Calculated minimum direct gap and formation energy for crystals of space group Pmc2_1

Listed here are 6 crystals of space group Pmc2_1 with their minimum direct gap and formation energy. These are calculated values, obtained with PBEsol in CP2K 2026.2, not measurements. The mean atomic mass is given from the formula of each crystal. No calculation of the structure enters it.

```
crystal	minimum direct gap (eV)	formation energy (eV/atom)	mean atomic mass (u)
Cd2SeS	0.7	-0.601	84
TiWO5	2.3	-2.512	45
ScGaN2	2.5	-1.179	36
Zn2SeS	1.5	-0.734	60
TaNbO5	2.7	-2.724	51
HfWO5	2.6	-2.730	63
```

The formation energy ranges from −2.730 eV/atom for HfWO5 to −0.601 eV/atom for Cd2SeS. The formation energy and the minimum direct gap tend to run in opposite directions here. Where the formation energy is higher, the minimum direct gap is mostly smaller.

Compare ScGaN2 with TiWO5: the formation energy of ScGaN2 is higher (−1.179 eV/atom against −2.512 eV/atom), while its minimum direct gap is larger (2.5 eV against 2.3 eV). This runs against the tendency. Of the crystals listed, 3 contain oxygen. Their mean formation energy is −2.655 eV/atom, while that of the others is −0.838 eV/atom.